The table below lists the effective electron mass, minimum direct gap and formation energy of 10 crystals that contain hafnium, which I calculated with PBEsol in VASP.

```
crystal	structure	electron mass (mₑ)	minimum direct gap (eV)	formation energy (eV/atom)
HfSiN2O	Cc	0.6	3.75	-1.949
Hf4Zn3SnO12	Im-3	0.8	3.66	-2.669
Zr4HfO10	I4/m	0.8	3.64	-3.542
BaHfN2O8	P-3m1	0.7	3.11	-1.447
HfSnO4	P2_12_12	0.4	3.05	-2.689
Hf3GeO8	Amm2	0.6	2.54	-3.065
BaHfN2	R3m	0.4	2.22	-1.072
BaSrHfSnO6	P4/mmm	0.4	2.21	-2.917
ZrHfSn2O6	Fm-3m	0.2	1.69	-2.471
Hf5GeN8	R-3m	0.3	0.81	-1.414
```

Similar minimum direct gap does not mean similar effective electron mass here: BaHfN2O8 (3.11 eV, 0.7 mₑ) and HfSnO4 (3.05 eV, 0.4 mₑ). Sorting by minimum direct gap roughly sorts by effective electron mass too, since larger minimum direct gaps tend to come with larger effective electron masses. I note HfSiN2O against Zr4HfO10 as an exception: the minimum direct gap is 3.75 eV vs. 3.64 eV, so the minimum direct gap of HfSiN2O is larger, while its effective electron mass, 0.6 mₑ, is smaller than the 0.8 mₑ I get for Zr4HfO10.